### Computed density and volume per atom across crystals of space group P3m1

For 11 crystals of space group P3m1, the density and volume per atom shown below come from calculations with SevenNet-0, run in SevenNet 0.13.0.

| crystal | density (g/cm³) | volume per atom (Å³) |
|---|---|---|
| CoNiIr | 13.84 | 12.391 |
| TaNbVN3 | 9.65 | 10.524 |
| Co7Cu2Ag3 | 9.23 | 12.938 |
| InCoNi | 9.21 | 13.972 |
| LuZnCuAs2 | 7.81 | 19.299 |
| Al4Ni5Cu3 | 6.89 | 11.892 |
| ZnHg2Te3 | 6.86 | 34.278 |
| Zn5Cd2CuO8 | 5.77 | 13.370 |
| SiSn7 | 5.22 | 34.164 |
| ZnCdSe2 | 5.22 | 26.710 |
| AlIn3As3N | 5.18 | 24.441 |

By and large, the higher the density, the smaller the volume per atom. The tendency has exceptions, among them ZnHg2Te3 and AlIn3As3N. Although the density of ZnHg2Te3 is higher, at 6.86 g/cm³ against 5.18 g/cm³, its volume per atom is larger: 34.278 Å³ against 24.441 Å³.

More space per atom would normally mean lower density, but ZnHg2Te3 is denser than AlIn3As3N because its atoms are heavier on average, at 142 u against 76 u. For density, the 3 crystals that contain cobalt average 10.76 g/cm³, against 6.58 g/cm³ for the others. In density, Al4Ni5Cu3 and ZnHg2Te3 hardly differ (6.89 g/cm³ and 6.86 g/cm³), yet the volume per atom of Al4Ni5Cu3 is 11.892 Å³ while that of ZnHg2Te3 is 34.278 Å³.